Results for crystals that contain cadmium: minimum direct gap, formation energy and mean nearest-neighbour distance

The table lists the minimum direct gap, formation energy and mean nearest-neighbour distance of 8 crystals that contain cadmium. All values were calculated with PBE in GPAW.

| crystal | structure | minimum direct gap (eV) | formation energy (eV/atom) | mean nearest-neighbour distance (Å) |
|---|---|---|---|---|
| LaYCdO4 | I4mm | 2.041 | −2.357 | 2.127 |
| Cd2ClOF | Cmme | 0.981 | −1.344 | 2.298 |
| CaCdF4 | Pmmn | 4.203 | −3.033 | 2.375 |
| CdZnS2 | P3m1 | 1.301 | −0.711 | 2.409 |
| Zn5CdSe3S3 | P3m1 | 1.131 | −0.724 | 2.419 |
| Zn3CdSe4 | Amm2 | 0.833 | −0.675 | 2.505 |
| ZnCdSe2 | Pmc2_1 | 0.759 | −0.659 | 2.531 |
| BeCd2Te2Se | I-4m2 | 0.932 | −0.444 | 2.596 |

At the top of the range in mean nearest-neighbour distance stands BeCd2Te2Se, with 2.596 Å. At the bottom stands LaYCdO4, with 2.127 Å. Most crystals with a higher formation energy also have a larger mean nearest-neighbour distance. The rule is not strict. The tendency fails for LaYCdO4 and CaCdF4. Of the two, LaYCdO4 has the higher formation energy, with −2.357 eV/atom against −3.033 eV/atom. But the mean nearest-neighbour distance of LaYCdO4 is smaller: 2.127 Å against 2.375 Å.